## Calculated minimum optical phonon frequency, volume per atom, minimum direct gap and maximum zone-centre phonon frequency without LO shift of crystals of space group Imm2

This table holds minimum optical phonon frequency, volume per atom, minimum direct gap and maximum zone-centre phonon frequency without LO shift for 9 crystals of space group Imm2. The calculations used r2SCAN as implemented in the unnamed plane-wave code.

| crystal | min. optical phonon at Γ (cm⁻¹) | volume per atom (Å³) | minimum direct gap (eV) | max. phonon at Γ, no LO shift (cm⁻¹) |
|---|---|---|---|---|
| Cd2HgSeS2 | 28 | 26.7 | 0.7 | 278 |
| Zn2CdO3 | 78 | 13.1 | 0.6 | 543 |
| Cd2HgTe3 | 25 | 35.3 | 0.6 | 149 |
| AlGa2AsP2 | 104 | 21.1 | 2.2 | 432 |
| Cd3Te2Se | 36 | 33.0 | 1.0 | 176 |
| Sc3AlGaN5 | -83 | 10.4 | 1.5 | 701 |
| Ga2InSb3 | 48 | 30.8 | 0.2 | 216 |
| Al2Ga3Sb5 | 51 | 29.1 | 1.0 | 321 |
| MgCd2Te3 | 37 | 34.7 | 1.8 | 248 |

Where the maximum zone-centre phonon frequency without LO shift is higher, the volume per atom is usually smaller. Not all crystals follow this. Al2Ga3Sb5 has a higher maximum zone-centre phonon frequency without LO shift than Cd2HgSeS2, 321 cm⁻¹ against 278 cm⁻¹. Its volume per atom, 29.1 Å³, is still larger than the 26.7 Å³ of Cd2HgSeS2. The largest volume per atom is found for Cd2HgTe3 (35.3 Å³), the smallest volume per atom for Sc3AlGaN5 (10.4 Å³). The 3 crystals that contain tellurium have a mean volume per atom of 34.3 Å³. For the others, the mean is 21.9 Å³. In the table, a negative frequency stands for an imaginary one. An imaginary frequency means that the structure is not stable in this form.